## Lattice parameter a and maximum zone-centre phonon frequency without LO shift of crystals of space group P4mm that contain cobalt

The table below lists the lattice parameter a and maximum zone-centre phonon frequency without LO shift of 7 crystals of space group P4mm that contain cobalt, all calculated with r2SCAN in the unnamed code.

| crystal | a (Å) | max. phonon at Γ, no LO shift (cm⁻¹) |
|---|---|---|
| CoAsO3 | 3.6054 | 711 |
| CoSbO3 | 3.6879 | 635 |
| Al3CoNiRu | 2.9284 | 407 |
| TaAlCoRu | 3.0791 | 378 |
| Al3CoNiPt | 2.8438 | 376 |
| TaAlCoNi | 2.7683 | 345 |
| ScTaMnCo | 3.0709 | 293 |

Of all the crystals in the table, CoSbO3 has the largest lattice parameter a, 3.6879 Å, and TaAlCoNi the smallest, 2.7683 Å. The lattice parameter a and the maximum zone-centre phonon frequency without LO shift tend to rise together: where the lattice parameter a is larger, the maximum zone-centre phonon frequency without LO shift is usually higher too. One exception is ScTaMnCo compared with Al3CoNiPt. Its lattice parameter a of 3.0709 Å exceeds the 2.8438 Å of Al3CoNiPt, while its maximum zone-centre phonon frequency without LO shift of 293 cm⁻¹ is lower than the 376 cm⁻¹ of Al3CoNiPt. The 4 crystals that contain aluminium have a mean lattice parameter a of 2.9049 Å, while the others average 3.4547 Å.